### Films with (001) faces that contain tin, with work function and density of states near the Fermi level

The table lists work function and density of states near the Fermi level for 6 films with (001) faces that contain tin. All values were calculated with LDA in GPAW 26.7.0. Prior to these calculations, all structures had been relaxed with PBEsol.

```json
[
  {"crystal": "HfSnSe4(001)", "crystal structure": "I4_1/a", "film": "13.7 Å", "work function (eV)": 5.949, "DOS within 0.2 eV of the Fermi level (states/eV per atom)": 0.26},
  {"crystal": "CdSnTe2(001)", "crystal structure": "–", "film": "13 Å, Cd at the surface", "work function (eV)": 4.972, "DOS within 0.2 eV of the Fermi level (states/eV per atom)": 0.33},
  {"crystal": "Ge3Sn4(001)", "crystal structure": "C2/m", "film": "12.1 Å", "work function (eV)": 4.361, "DOS within 0.2 eV of the Fermi level (states/eV per atom)": 0.42},
  {"crystal": "Si2Sn9(001)", "crystal structure": "–", "film": "9 Å, Si at the surface", "work function (eV)": 4.208, "DOS within 0.2 eV of the Fermi level (states/eV per atom)": 0.47},
  {"crystal": "Sn(001)", "crystal structure": "–", "film": "9 Å, Sn at the surface", "work function (eV)": 4.127, "DOS within 0.2 eV of the Fermi level (states/eV per atom)": 0.54},
  {"crystal": "Sn9As2(001)", "crystal structure": "–", "film": "9 Å, As at the surface", "work function (eV)": 4.418, "DOS within 0.2 eV of the Fermi level (states/eV per atom)": 0.62}
]
```

A larger work function mostly goes with a lower density of states near the Fermi level here. Against this trend, the density of states near the Fermi level of Sn9As2(001) (0.62 states/eV per atom) is higher than that of Si2Sn9(001) (0.47 states/eV per atom), even though the work function of Sn9As2(001) (4.418 eV) is larger than that of Si2Sn9(001) (4.208 eV). The work function ranges from 4.127 eV for Sn(001) to 5.949 eV for HfSnSe4(001).